For 6 crystals of space group I2_12_12_1, the band gaps were calculated with WC using FLEUR MaX-R8.1. The results are tabulated below. Before these runs, the structures had been relaxed using r2SCAN. Mean atomic mass was not a result of the runs. It was worked out from each formula.

```json
[
  {"crystal": "LiGaSeS", "band gap (eV)": 2.5, "mean atomic mass (u)": 46.92},
  {"crystal": "MgSiAsP", "band gap (eV)": 1.2, "mean atomic mass (u)": 39.57},
  {"crystal": "ZnSiAsP", "band gap (eV)": 1.1, "mean atomic mass (u)": 49.84},
  {"crystal": "AlAgTeSe", "band gap (eV)": 1.0, "mean atomic mass (u)": 85.36},
  {"crystal": "CdAsP", "band gap (eV)": 0.4, "mean atomic mass (u)": 72.77},
  {"crystal": "InCuSeS", "band gap (eV)": 0.0, "mean atomic mass (u)": 72.35}
]
```

The table showed a tendency for the band gap to be smaller in crystals whose mean atomic mass was higher. Against this tendency, the band gap of AlAgTeSe (1.0 eV) was larger than that of InCuSeS (0.0 eV), even though AlAgTeSe had the higher mean atomic mass (85.36 u against 72.35 u). Of the crystals in the table, LiGaSeS had the largest band gap (2.5 eV) and InCuSeS the smallest band gap (0.0 eV). Measured band gaps are usually larger than those from WC.